Degree of spin polarisation near the Fermi level and mean nearest-neighbour distance calculated for crystals of space group R3c that contain oxygen

Here we turn to 6 crystals of space group R3c that contain oxygen, whose degree of spin polarisation near the Fermi level and mean nearest-neighbour distance were calculated with LDA. All calculations were made in the unnamed code, and the table below sets out the results.

| crystal | degree of spin polarisation (%) | mean nearest-neighbour distance (Å) |
|---|---|---|
| YTiO3 | 42 | 2.02 |
| BiFeO3 | 67 | 2.00 |
| TiVO3 | 58 | 1.95 |
| TiGaO3 | 94 | 1.92 |
| TiAlO3 | 88 | 1.88 |
| VAlO3 | 100 | 1.87 |

As a broad tendency, the crystals with the larger mean nearest-neighbour distance are those with the lower degree of spin polarisation near the Fermi level, but the tendency admits exceptions. BiFeO3 is an exception: its mean nearest-neighbour distance is larger than that of TiVO3 (2.00 Å against 1.95 Å), yet its degree of spin polarisation near the Fermi level is higher, 67 % against 58 %. The degree of spin polarisation near the Fermi level spans a range from 42 % for YTiO3 up to 100 % for VAlO3.